### Crystals that contain sodium: band gaps

The table below lists the band gaps of 17 crystals that contain sodium, calculated with PBE0 in VASP. Structural relaxation had been done separately, with PBEsol. The mean atomic mass was not a result of the calculations. It followed from the chemical formula.

| crystal | band gap (eV) | mean atomic mass (u) |
|---|---|---|
| NaTaGeO5 (C2/c) | 5.82 | 44.57 |
| NaLiTa2Ge2O10 (C2) | 5.79 | 43.57 |
| NaI (rock salt) | 5.45 | 74.95 |
| Na2MgS2 (P-4m2) | 4.62 | 26.88 |
| Na4TeO5 (P-1) | 4.52 | 29.96 |
| CsNaS (P4/nmm) | 4.36 | 62.65 |
| Na6LiAuS4 (C2/m) | 4.26 | 39.17 |
| Na6LiCuS4 (C2/m) | 4.12 | 28.06 |
| NaAlO2 (P6_3/mmc) | 3.92 | 20.49 |
| Na3AsS3 (R3c) | 3.80 | 34.30 |
| Na2S3 (Cmc2_1) | 2.96 | 28.43 |
| Na2O (Pn-3m) | 2.51 | 20.66 |
| NaMgAs (P4/nmm) | 2.44 | 40.74 |
| Na3P (P6_3/mmc) | 1.79 | 24.99 |
| Na2HgGeO4 (Pmm2) | 1.65 | 47.90 |
| NaAgO (half-Heusler) | 0.85 | 48.95 |
| Na6BiN (P-6m2) | 0.49 | 45.12 |

The band gap ranged from 0.49 eV for Na6BiN to 5.82 eV for NaTaGeO5. The mean atomic mass and the band gap appeared unrelated for this set. The mean band gap was 4.72 eV among the 3 crystals that contain lithium and 3.23 eV among the rest.